For 13 crystals of space group P6_3/mmc, the elastic constant C33, elastic constant C13 and mean nearest-neighbour distance given here were calculated with SevenNet-0, using SevenNet 0.13.0. The mean atomic mass is included for reference. It is derived from the composition, not calculated.

| crystal | mean atomic mass (u) | C33 (GPa) | C13 (GPa) | mean nearest-neighbour distance (Å) |
|---|---|---|---|---|
| Pt2Sb3 | 151 | 120.62 | 75.98 | 2.7787 |
| InNiAu | 123 | 153.31 | 92.77 | 2.6694 |
| Hf2GaC | 110 | 176.80 | 96.00 | 2.4486 |
| AlInTe3 | 105 | 69.31 | 30.10 | 2.8140 |
| CaAuAs | 104 | 54.74 | 34.66 | 2.8011 |
| Zr2TaC | 94 | 201.46 | 114.29 | 2.4886 |
| Pb3BPO3 | 89 | 71.55 | 34.13 | 2.0640 |
| AlInSe3 | 76 | 104.05 | 43.48 | 2.5765 |
| InCuO2 | 53 | 296.34 | 100.48 | 1.9386 |
| BaGeO3 | 52 | 285.28 | 25.04 | 2.1438 |
| AlInS3 | 48 | 132.93 | 54.62 | 2.4415 |
| ScZn4InO7 | 41 | 210.26 | 88.16 | 2.0136 |
| Zn2Ga2O5 | 39 | 266.84 | 100.90 | 1.9731 |

The elastic constant C33 and the mean nearest-neighbour distance tend to move in opposite directions: where the elastic constant C33 is higher, the mean nearest-neighbour distance is mostly smaller. The tendency does not hold for InNiAu and Pb3BPO3. With an elastic constant C33 of 153.31 GPa, InNiAu exceeds Pb3BPO3 (71.55 GPa) in this respect, but its mean nearest-neighbour distance of 2.6694 Å is larger than that of Pb3BPO3, which is 2.0640 Å. Of all entries, the elastic constant C33 is highest for InCuO2 and lowest for CaAuAs, the values being 296.34 GPa and 54.74 GPa respectively. For AlInS3 132.93 GPa, AlInSe3 104.05 GPa, AlInTe3 69.31 GPa, which differ only by one element moving down a group of the periodic table, the elastic constant C33 is smaller at each successive step. Of the crystals listed, 5 contain oxygen. Their elastic constant C33 averages 226.05 GPa, while the remaining crystals average 126.65 GPa.